### Crystals of space group I4mm that contain nitrogen, calculated maximum zone-centre phonon frequency without LO shift, minimum optical phonon frequency and lattice parameter a

Calculated maximum zone-centre phonon frequency without LO shift, minimum optical phonon frequency and lattice parameter a of 6 crystals of space group I4mm that contain nitrogen (SevenNet-0, SevenNet).

```
crystal     max. phonon at Γ, no LO shift (cm⁻¹)  min. optical phonon at Γ (cm⁻¹)  a (Å)
ZrNbCrN3                                     510                               73  3.135
ScAlGaN3                                     709                              -96  3.056
Nb3RuCN2                                     475                              -60  4.396
HfTa2Nb2N5                                   675                               51  3.079
ZrHf2CN2                                     585                               92  3.252
ZrTiMoN3                                     532                               54  3.128
```

A larger lattice parameter a tends to go with a lower maximum zone-centre phonon frequency without LO shift, with some exceptions. Compared with ZrNbCrN3, ZrHf2CN2 has the larger lattice parameter a (3.252 Å against 3.135 Å), yet its maximum zone-centre phonon frequency without LO shift of 585 cm⁻¹ is higher than the 510 cm⁻¹ of ZrNbCrN3.

At 4.396 Å, the lattice parameter a of Nb3RuCN2 is the largest lattice parameter a in the table. At 3.056 Å, that of ScAlGaN3 is the smallest lattice parameter a. HfTa2Nb2N5 and ZrTiMoN3 have nearly the same lattice parameter a (3.079 Å and 3.128 Å) but a clearly different maximum zone-centre phonon frequency without LO shift (675 cm⁻¹ and 532 cm⁻¹).

The table gives imaginary frequencies as negative values. Any such value means that the structure is not stable in this form.